Computed maximum zone-centre phonon frequency without LO shift, lattice parameter a and elastic constant C44 of crystals of space group I-42d that contain phosphorus

Here 11 crystals of space group I-42d that contain phosphorus are listed with maximum zone-centre phonon frequency without LO shift, lattice parameter a and elastic constant C44. These values were calculated in VASP with PBEsol.

```
crystal  max. phonon at Γ, no LO shift (cm⁻¹)  a (Å)  C44 (GPa)
CuGeP2                                    357  5.297      29.35
CdPbP2                                    306  5.970      34.35
In2AsP                                    315  5.984      39.01
Ga2BiP                                    342  5.887      44.24
MgGeP2                                    381  5.767      44.56
CdGeP2                                    377  5.718      49.48
Ga2SbP                                    353  5.777      52.47
ZnSnP2                                    350  5.623      53.50
ZnSiP2                                    483  5.357      71.93
LiPN2                                    1037  4.532     153.94
B2PN                                      924  4.105     258.67
```

- Of the crystals in the table, LiPN2 has the highest maximum zone-centre phonon frequency without LO shift, at 1037 cm⁻¹. The lowest maximum zone-centre phonon frequency without LO shift belongs to CdPbP2, at 306 cm⁻¹.
- In most pairs of crystals, the one with the larger lattice parameter a has the lower maximum zone-centre phonon frequency without LO shift.
- The tendency fails for MgGeP2 and CuGeP2. The lattice parameter a is 5.767 Å for MgGeP2 and 5.297 Å for CuGeP2. The maximum zone-centre phonon frequency without LO shift is 381 cm⁻¹ for MgGeP2 and 357 cm⁻¹ for CuGeP2, so that of MgGeP2 is higher.